For 10 crystals of space group Cmcm, the density, formation energy and mean nearest-neighbour distance were obtained from MACE-MPA-0 calculations in MACE and are collected in the following table. The values of the mean atomic mass follow from the formula of each crystal and are not computed quantities.

```
crystal,density (g/cm³),formation energy (eV/atom),mean nearest-neighbour distance (Å),mean atomic mass (u)
MgZr2O5,4.24,-3.32,2.054,36
Ca3Sn2O7,4.78,-2.49,2.129,39
BaCaSO,3.93,-2.29,2.529,56
CsCaYTe3,4.29,-1.37,3.160,107
ZrTiGe,6.39,-0.67,2.681,71
HfGe,11.33,-0.66,2.697,126
CaSb2,5.44,-0.61,3.146,95
ZrCoH3,6.48,-0.47,1.743,31
TaMo2,12.56,-0.16,2.726,124
Ta3Mo,15.13,-0.08,2.806,160
```

On the whole, crystals with a larger mean nearest-neighbour distance are found to have a higher mean atomic mass. This tendency does not hold for CaSb2 and HfGe. Although CaSb2 has the larger mean nearest-neighbour distance of the two (3.146 Å against 2.697 Å), its mean atomic mass, 95 u, is lower than that of HfGe, 126 u. Among the crystals considered, CsCaYTe3 has the largest mean nearest-neighbour distance, at 3.160 Å, while the smallest mean nearest-neighbour distance, 1.743 Å, is obtained for ZrCoH3.